**Computed cohesive energies for crystals that contain sulfur**

Using VASP and r2SCAN, we obtained the cohesive energies of 9 crystals that contain sulfur, listed in the table that follows. Before the calculations reported here, each structure was relaxed with HSE06. The mean atomic mass is not produced by the calculations but is fixed by the formula.

| crystal | structure | mean atomic mass (u) | cohesive energy (eV/atom) |
|---|---|---|---|
| CdS | zinc blende | 72.23 | 2.8 |
| CaCu2S2 | P-3m1 | 46.26 | 4.3 |
| CdS | rock salt | 72.23 | 2.7 |
| LiAgB2S4 | I-4 | 33.08 | 4.2 |
| MgCdS2 | P-4m2 | 50.21 | 3.4 |
| MgGeS3 | R-3 | 38.62 | 3.6 |
| LiBS2 | I-42d | 20.47 | 4.3 |
| PbS | rock salt | 119.63 | 3.5 |
| AlAuS2 | P3m1 | 72.02 | 3.9 |

The mean cohesive energy is 3.0 eV/atom among the 3 entries that contain cadmium and 4.0 eV/atom among those that do not. Crystals with a higher cohesive energy mostly show a lower mean atomic mass, although not every pair need follow this. One departure concerns CaCu2S2 and LiAgB2S4. With 4.3 eV/atom, CaCu2S2 has a higher cohesive energy than LiAgB2S4 with 4.2 eV/atom, but its mean atomic mass is higher: 46.26 u compared with 33.08 u.